Below are 10 crystals of space group R-3m. Their effective hole masses were calculated using PBEsol as implemented in FLEUR. The crystal structures had been relaxed beforehand with r2SCAN. The mean atomic mass is not a calculated result but follows from the formula.

```
crystal  mean atomic mass (u)  hole mass (mₑ)
SrMgTe2                 91.78            0.29
NaCuI2                  85.08            1.04
NaTlS2                  72.87            0.77
RbICl2                  70.82            1.32
NaTlO2                  64.84            1.11
HfGeO4                  52.52            0.92
ScInN2                  46.95            0.40
LiAgCl2                 46.43            1.00
ZrGeO4                  37.98            0.97
Li2HCl                  12.58            0.75
```

Knowing the effective hole mass of a crystal here says little about its mean atomic mass. Of these crystals, RbICl2 has the largest effective hole mass, at 1.32 mₑ, whilst SrMgTe2 has the smallest effective hole mass, at 0.29 mₑ.